Here you find calculated outward shift of the neighbours and density of states near the Fermi level for 17 point defects in crystals that contain hafnium. The method is r2SCAN+D3(BJ), and the program is VASP.

```
crystal	crystal structure	defect	mean outward shift of neighbours (Å)	DOS within 0.4 eV of the Fermi level (states/eV per atom)
ZrHfTe2S2	Pm	Zr vacancy, cell of 23 atoms	0.05	0.319
HfTiSe2S2	P2/m	Se vacancy, cell of 23 atoms	0.32	0.485
Hf2TiSe6	C2/m	Se vacancy (next to 1 Hf and 2 Ti), cell of 26 atoms	0.36	0.365
ZrHfTe2Se2	P-3m1	Se vacancy, cell of 23 atoms	0.10	0.453
HfSnTe3S	Pm	Te vacancy (site 3 of 3), cell of 23 atoms	0.20	0.232
HfNbS4	P-3m1	S vacancy (next to 3 Hf), cell of 23 atoms	0.00	0.495
Hf2TeSe2S	P3m1	S-on-Hf antisite (next to 3 Se and 3 Te), cell of 24 atoms	0.02	0.115
Zr2HfTaSe8	P2/m	Zr vacancy (site 1 of 2), cell of 23 atoms	-0.01	0.528
HfTe2	CdI2 type	Hf vacancy, cell of 26 atoms	0.01	0.363
HfTeSe	P3m1	Hf vacancy, cell of 26 atoms	0.13	0.207
HfTiSe4	P-3m1	Ti vacancy, cell of 23 atoms	0.02	0.358
HfTaTe2S2	P3m1	Ta-on-Te antisite (next to 3 Ta), cell of 24 atoms	-0.25	0.375
Hf3Te3Se2S	P3m1	Se-on-S antisite, cell of 36 atoms	0.04	0.167
ZrHfNbS6	P3m1	Nb-on-Hf antisite, cell of 36 atoms	-0.03	0.351
HfSnTe2Se2	Pm	Se vacancy (next to 1 Hf and 2 Sn), cell of 23 atoms	0.00	0.267
Hf4TeSe7	P3m1	Se vacancy (site 7 of 7), cell of 35 atoms	0.34	0.305
ZrHfTeSe3	P3m1	Hf-on-Zr antisite, cell of 24 atoms	-0.02	0.157
```

Plot density of states near the Fermi level against outward shift of the neighbours for these crystals. The points show no clear pattern. The outward shift of the neighbours is largest for the Se vacancy in Hf2TiSe6 (0.36 Å) and smallest for the Ta-on-Te antisite in HfTaTe2S2 (-0.25 Å). 3 crystals in the table contain titanium. Their mean outward shift of the neighbours is 0.23 Å. For the others, the mean is 0.04 Å.